Longitudinal speed of sound, transverse speed of sound and mean nearest-neighbour distance across crystals that contain copper

For 18 crystals that contain copper we have calculated the longitudinal speed of sound, transverse speed of sound and mean nearest-neighbour distance with MACE-MPA-0, and the runs were done in MACE. The results are tabulated below. Unlike the other columns, the mean atomic mass is not a computed quantity but follows from the formula.

```
crystal        structure  longitudinal speed of sound (km/s)  mean atomic mass (u)  transverse speed of sound (km/s)  mean nearest-neighbour distance (Å)
Sr3Cu2O5            Immm                                 5.7                    47                              3.25                                 2.16
Ti2MnAl2FeCu2      P-4m2                                 5.8                    48                              3.16                                 2.57
Al8Cu3Ir              C2                                 5.8                    50                              2.82                                 2.52
CaCu2GeSe2S2          C2                                 3.8                    58                              1.60                                 2.37
ZrAlCu2          Heusler                                 5.6                    61                              2.96                                 2.70
Al3NiCuRu3          Amm2                                 6.2                    63                              3.45                                 2.55
Co4CuRu             C2/m                                 5.9                    67                              3.25                                 2.51
Mn2FeCu4Pt          Pmm2                                 4.8                    77                              2.47                                 2.61
Tl3Cu5O4              C2                                 2.2                    83                              0.72                                 2.02
Cu5W                R-3c                                 4.8                    84                              2.18                                 2.58
Cu5Pt               C2/m                                 4.4                    85                              2.19                                 2.60
Ni6Cu2AuSn3         Immm                                 4.3                    86                              1.77                                 2.57
CuAg2Sn               Pm                                 3.3                    99                              1.41                                 2.84
Ta4Co7Cu            C2/m                                 5.1                   100                              2.42                                 2.51
CuGeBiSe             R3m                                 3.2                   106                              1.50                                 2.53
NiCu3Pt2           P-3m1                                 4.5                   107                              2.29                                 2.60
CuPt              P4/mmm                                 4.1                   129                              2.01                                 2.66
CuAu5Sn6            C2/m                                 3.0                   147                              1.26                                 2.78
```

Taken across the table, the crystals with the higher transverse speed of sound mostly show the higher longitudinal speed of sound too. Sr3Cu2O5 goes against this: its transverse speed of sound is higher than that of Ti2MnAl2FeCu2 (3.25 km/s against 3.16 km/s), yet its longitudinal speed of sound is lower (5.7 km/s against 5.8 km/s). Averaged over the 4 crystals that contain aluminium, the transverse speed of sound is 3.10 km/s. For the remainder the average is 2.02 km/s. Of the crystals listed, Al3NiCuRu3 has the highest transverse speed of sound, at 3.45 km/s, whilst Tl3Cu5O4 has the lowest, at 0.72 km/s.

A caution: some of these crystals exist only on paper, and calculations like these cannot show whether they can be made.